# Volume per atom, formation energy and density across a set of crystals of space group C222

Below are volume per atom, formation energy and density for 10 crystals of space group C222. Every value is a calculated result. The calculations used PBEsol and were run in Quantum ESPRESSO.

```
crystal        volume per atom (Å³)  formation energy (eV/atom)  density (g/cm³)
HfTi2TaSi4Ge4                 15.23                     -0.5298              7.8
Ti2CrSi6                      13.05                     -0.5731              4.5
ZnBe2Cl6                      27.54                     -1.2703              2.0
ZnBe2F6                       15.05                     -2.8886              2.4
Si2GeO6                       14.57                     -2.4425              2.8
Y2TaNbO8                      14.51                     -3.2048              5.5
ZnBe2Br6                      33.27                     -0.9794              3.1
GaIn2Bi3                      28.01                      0.0152              9.2
Ti2MoSi4Ge2                   14.10                     -0.5627              5.9
ZrSi2O6                       17.06                     -2.9771              2.6
```

No clear tendency links the formation energy to the volume per atom in these data.